### Table of mean nearest-neighbour distance, band gap, density and effective electron mass for crystals that contain cadmium

Using VASP with PBEsol, the mean nearest-neighbour distance, band gap, density and effective electron mass were calculated for 9 crystals that contain cadmium. The table shows the results.

```
crystal            structure  mean nearest-neighbour distance (Å)  band gap (eV)  density (g/cm³)  electron mass (mₑ)
ZnCdGeO4              Pmc2_1                                1.981          0.959              7.0                0.17
Ba2CdHgTe4            Pmn2_1                                2.937          0.891              6.2                0.18
CdPbSe2                 P3m1                                2.706          0.833              6.0                0.34
Cd3TeSeS                  Cm                                2.595          0.425              5.5                0.06
Y2CdSe4               spinel                                2.698          0.492              5.1                0.14
CdS              zinc blende                                2.526          1.008              4.8                0.11
Mg2Cd2Te3S              Pmm2                                2.637          1.056              4.6                0.13
TiCdB2O6                 R-3                                1.533          2.760              4.6                2.09
LiCdCl3     cubic perovskite                                2.772          1.760              2.8                0.24
```

Looking at the band gap column, the largest value belongs to TiCdB2O6 (2.760 eV) and the smallest to Cd3TeSeS (0.425 eV). A higher density mostly goes with a smaller band gap in this table.

Against this tendency, ZnCdGeO4 has a higher density than Cd3TeSeS (7.0 g/cm³ against 5.5 g/cm³) and still a larger band gap (0.959 eV against 0.425 eV). For the 3 crystals that contain selenium, the band gap averages 0.583 eV. The other crystals average 1.406 eV.